The Fermi velocity and density of states near the Fermi level of 9 crystals that contain aluminium are given below. These values come from calculations with r2SCAN in VASP. The crystal structures were relaxed beforehand with PBEsol. The mean atomic masses require no calculation. They are taken from the formulas.

```
crystal            mean atomic mass (u)  mean Fermi velocity (×10⁵ m/s)  DOS within 0.2 eV of the Fermi level (states/eV per atom)
Al2CoIr (P4/mmm)                   76.3                           6.287                                                      0.213
AlAg (P4/mmm)                      67.4                           9.260                                                      0.347
AlInSbAs (R3m)                     84.6                           8.203                                                      0.417
Al3Ni (C2/m)                       34.9                           6.807                                                      0.443
Al2Co (P-3m1)                      37.6                           5.525                                                      0.445
AlNi (P4/nmm)                      42.8                           5.189                                                      0.550
AlFePtRh (Pmmm)                    95.2                           3.331                                                      0.609
AlNi2Ru (Heusler)                  61.4                           3.086                                                      0.903
ZrHfAlPt (F-43m)                  122.9                           2.472                                                      1.491
```

The density of states near the Fermi level and the Fermi velocity are roughly opposed here. A higher density of states near the Fermi level generally comes with a lower Fermi velocity. An example against the trend is AlInSbAs compared with Al2CoIr. With 0.417 states/eV per atom against 0.213 states/eV per atom, AlInSbAs has the higher density of states near the Fermi level. Its Fermi velocity, however, is higher: 8.203 ×10⁵ m/s against 6.287 ×10⁵ m/s. The highest density of states near the Fermi level in the table belongs to ZrHfAlPt, at 1.491 states/eV per atom. The lowest belongs to Al2CoIr, at 0.213 states/eV per atom.